Computed density and lattice parameter a for a set of crystals with the rock-salt structure

Here we look at 14 crystals with the rock-salt structure. Their density and lattice parameter a, as listed below, are results of calculations with PBEsol, performed in VASP. We should point out that the mean atomic mass is simply obtained from the formula and was not calculated.

| crystal | mean atomic mass (u) | density (g/cm³) | a (Å) |
|---|---|---|---|
| WGe | 128.2 | 12.8 | 5.101 |
| MoBi | 152.5 | 11.5 | 5.609 |
| BBi | 109.9 | 10.4 | 5.206 |
| TlF | 111.7 | 8.8 | 5.518 |
| AlRu | 64.0 | 7.1 | 4.932 |
| SbAs | 98.3 | 6.8 | 5.766 |
| TiTe | 87.7 | 6.8 | 5.567 |
| TlBr | 142.1 | 6.7 | 6.561 |
| VN | 32.5 | 6.4 | 4.074 |
| TlCl | 119.9 | 6.3 | 6.332 |
| FeO | 35.9 | 6.2 | 4.247 |
| AgCl | 71.7 | 5.9 | 5.433 |
| VH | 26.0 | 5.8 | 3.903 |
| CsN | 73.5 | 5.2 | 5.715 |

Broadly speaking, the lattice parameter a increases with the mean atomic mass in this set, so that a higher mean atomic mass generally means a larger lattice parameter a. The trend does not hold for WGe and CsN. Although the mean atomic mass of WGe is higher (128.2 u compared with 73.5 u), its lattice parameter a of 5.101 Å is smaller than the 5.715 Å of CsN. One more exception can be observed. Here MoBi shows a higher mean atomic mass than TlCl, with 152.5 u against 119.9 u, while the lattice parameter a of MoBi (5.609 Å) is smaller than that of TlCl (6.332 Å).